## Point defects in crystals that contain germanium, calculated distance to the site's neighbours and change in volume per atom

Below are distance to the site's neighbours and change in volume per atom of 11 point defects in crystals that contain germanium. All values were calculated with GFN1-xTB in tblite.

| crystal | crystal structure | defect | mean distance to neighbours (Å) | change in volume (%) |
|---|---|---|---|---|
| Si4Ge3Sn5 | P3m1 | Sb-doped, cell of 36 atoms | 2.745 | 0.55 |
| Si3Ge | Amm2 | As-doped, +0.75% biaxial strain in the (11-20) plane, cell of 32 atoms | 2.474 | 0.19 |
| SiGe3 | P3m1 | In-doped, cell of 32 atoms | 2.677 | 0.30 |
| Si9Ge7 | P3m1 | Al-doped, cell of 48 atoms | 2.481 | 0.63 |
| Si3Ge5 | P-43m | Bi-doped, cell of 32 atoms | 2.705 | 1.37 |
| Si4Ge9Sn3 | P3m1 | 8.33% B | 2.213 | -2.47 |
| SiGe5 | Imm2 | Sb-doped, +1% biaxial strain in the (001) plane, cell of 30 atoms | 2.659 | 0.89 |
| SiGe | P2/m | Bi-doped, cell of 24 atoms | 2.681 | 1.85 |
| Ge3Sn | P-4m2 | 8.33% Al | 2.465 | 0.00 |
| SiGe2Sn3 | Imm2 | 25% As | 2.617 | -0.60 |
| Si5Ge4Sn3 | P3m1 | 11.1% Ga | 2.503 | -0.76 |

Where the change in volume per atom is larger, the distance to the site's neighbours is usually larger too. The trend fails for As-doped Si3Ge against SiGe2Sn3 with 25% As. Change in volume per atom: 0.19 % and -0.60 %. Distance to the site's neighbours: 2.474 Å and 2.617 Å. So As-doped Si3Ge has the larger change in volume per atom, yet its distance to the site's neighbours is smaller. The largest distance to the site's neighbours belongs to Sb-doped Si4Ge3Sn5 (2.745 Å), the smallest to Si4Ge9Sn3 with 8.33% B (2.213 Å).